### Band gap, mean nearest-neighbour distance and formation energy across crystals of space group Cmcm that contain oxygen

The table below lists the calculated band gap, mean nearest-neighbour distance and formation energy of 7 crystals of space group Cmcm that contain oxygen. All values were obtained with r2SCAN in VASP 6.6.1.

```
crystal  band gap (eV)  mean nearest-neighbour distance (Å)  formation energy (eV/atom)
TaNbO5            1.74                                1.906                     -2.8616
CrPO4             1.74                                1.599                     -2.4462
CaPtO3            1.57                                2.087                     -1.8150
CrAsO4            1.44                                1.739                     -1.7772
K2WOF4            1.07                                2.155                     -2.5052
CrSbO4            1.01                                1.903                     -1.6959
CrNO4             0.00                                1.530                     -0.8633
```

The highest formation energy in the table belongs to CrNO4 (-0.8633 eV/atom), the lowest to TaNbO5 (-2.8616 eV/atom). Where the band gap is larger, the formation energy is generally lower. One departure from the rule concerns CaPtO3 and K2WOF4. Although CaPtO3 has the larger band gap (1.57 eV, compared with 1.07 eV), its formation energy of -1.8150 eV/atom is higher than the -2.5052 eV/atom of K2WOF4. The formation energy shows no uniform trend in the series CrNO4 -0.8633 eV/atom, CrPO4 -2.4462 eV/atom, CrAsO4 -1.7772 eV/atom, CrSbO4 -1.6959 eV/atom, even though only one element descends through its group.